**Crystals that contain tellurium, with calculated density and volume per atom**

Listed below are 6 crystals that contain tellurium with their density and volume per atom, as calculated with PET-MAD-S 1.6+D3(BJ) in UPET. Mean atomic masses were taken from the composition given by each formula and were not part of the calculated results.

\begin{tabular}{lrrrr}
\hline
crystal & structure & density (g/cm³) & mean atomic mass (u) & volume per atom (Å³) \\
\hline
BeTe & R-3m & 4.9 & 68 & 23.3 \\
Ga8Te3Se5 & P3m1 & 5.2 & 83 & 26.5 \\
BiSb3Te3S3 & Cm & 6.0 & 105 & 29.1 \\
InGeTe3 & R-3 & 6.1 & 114 & 31.0 \\
Bi3SbTe3Se2S & Cm & 7.1 & 132 & 30.9 \\
HgTe & wurtzite & 7.8 & 164 & 34.9 \\
\hline
\end{tabular}

Of the crystals listed, HgTe had the largest volume per atom, 34.9 Å³, and BeTe had the smallest volume per atom, 23.3 Å³. Crystals with a larger volume per atom tended to have a higher density as well. The tendency did not hold for InGeTe3 and Bi3SbTe3Se2S. With a larger volume per atom (31.0 Å³ against 30.9 Å³), InGeTe3 nevertheless had the lower density of the two (6.1 g/cm³ against 7.1 g/cm³). Each density was obtained by dividing the mean atomic mass by the volume per atom. A factor of 1.6605 converted u per Å³ into g/cm³.